## Point defects in crystals that contain aluminium: change in volume per atom and distance to the site's neighbours

The table holds change in volume per atom and distance to the site's neighbours for 6 point defects in crystals that contain aluminium. The values come from SOGGA calculations run in VASP 6.6.1.

<table>
<tr><th>crystal</th><th>crystal structure</th><th>defect</th><th>change in volume (%)</th><th>mean distance to neighbours (Å)</th></tr>
<tr><td>TiAl</td><td>P4/mmm</td><td>Hf-doped, cell of 32 atoms</td><td>1.049</td><td>2.86</td></tr>
<tr><td>AlCuO2</td><td>P6_3/mmc</td><td>12.5% Pb</td><td>7.834</td><td>2.20</td></tr>
<tr><td>AlPt3</td><td>Cu3Au type</td><td>Pb-doped, cell of 32 atoms</td><td>2.008</td><td>2.82</td></tr>
<tr><td>Ti4AlN3</td><td>P6_3/mmc</td><td>12.5% In</td><td>0.533</td><td>2.91</td></tr>
<tr><td>AlAg2BS4</td><td>I-4</td><td>Zn-doped, cell of 40 atoms</td><td>2.472</td><td>2.28</td></tr>
<tr><td>Al6CoRh2Ru3</td><td>Cmmm</td><td>Ni-doped, cell of 48 atoms</td><td>0.154</td><td>2.57</td></tr>
</table>

Change in volume per atom ranges from 0.154 % for Ni-doped Al6CoRh2Ru3 to 7.834 % for AlCuO2 with 12.5% Pb. Crystals with a larger distance to the site's neighbours mostly have a smaller change in volume per atom. An exception: Hf-doped TiAl, with distance to the site's neighbours 2.86 Å, has a change in volume per atom of 1.049 %, while Ni-doped Al6CoRh2Ru3, with distance to the site's neighbours 2.57 Å, has 0.154 %. So Hf-doped TiAl has the larger distance to the site's neighbours, but its change in volume per atom is larger.